Results for films that contain lead: band gap, ionisation energy and electron affinity

We calculated the band gap, ionisation energy and electron affinity of 10 films that contain lead with HSE06, running VASP 6.6.1, and the values are set out in the table below. All structures used here had first been relaxed with r2SCAN.

```
crystal          crystal structure    film  band gap (eV)  ionisation energy (eV)  electron affinity (eV)
PbSe2(100)                  I4/mcm  12.8 Å            0.5                     5.1                     4.6
Pb2TeS(11-20)                 R-3m  10.9 Å            0.6                     4.7                     4.1
PbTe(010)                NiAs type   7.7 Å            1.1                     5.1                     4.0
Sn4PbTe4Se(100)             I4/mmm   8.8 Å            0.9                     4.7                     3.9
CdPb4Te5(110)                 I4/m  21.2 Å            1.0                     4.8                     3.8
SnPbTeSe(100)               P4/nmm   8.8 Å            1.0                     4.7                     3.7
SnPbTeS(100)                  Pmmn   8.7 Å            1.0                     4.5                     3.5
SnPb2Se3(100)                 Immm   8.5 Å            1.5                     4.8                     3.4
PbS(001)                 rock salt  14.9 Å            1.4                     4.6                     3.3
PbSe(001)                rock salt  12.4 Å            1.5                     4.8                     3.3
```

Crystals with a larger band gap tended to have a smaller electron affinity. This did not hold for PbTe(010) and CdPb4Te5(110). The band gap of PbTe(010) was larger (1.1 eV against 1.0 eV), while its electron affinity was larger (4.0 eV against 3.8 eV).